# Table of net spin moments per atom, crystals of three elements

Calculated net spin moments per atom for 11 crystals of three elements follow. Method: rSCAN, program: GPAW 26.7.0. These calculations start from structures relaxed with PBEsol. Mean atomic mass follows directly from composition and needs no calculation.

\begin{tabular}{lrrr}
\hline
crystal & structure & net moment per atom (μB) & mean atomic mass (u) \\
\hline
VPtSi & half-Heusler & 0.3 & 91.37 \\
Fe4PbAs & P4mm & 1.8 & 84.25 \\
VCo2Sn & Heusler & 0.8 & 71.88 \\
Co3InN & Pm-3m & 0.6 & 61.13 \\
Cs2CuF6 & Fm-3m & 0.1 & 49.26 \\
MnGeS2 & P4/mmm & 0.0 & 47.92 \\
Nb2CrN3 & P-6m2 & 0.5 & 46.64 \\
VNiSi & half-Heusler & 0.3 & 45.91 \\
TiNbO4 & I-4m2 & 0.1 & 34.13 \\
CrFeO3 & R32 & 0.0 & 31.17 \\
LiCrS2 & C2/m & 0.0 & 30.76 \\
\hline
\end{tabular}

A larger net spin moment per atom generally goes with a higher mean atomic mass, though not in every case. The tendency does not hold for Co3InN and VPtSi. Despite a larger net spin moment per atom (0.6 μB against 0.3 μB), Co3InN has a lower mean atomic mass, 61.13 u against 91.37 u.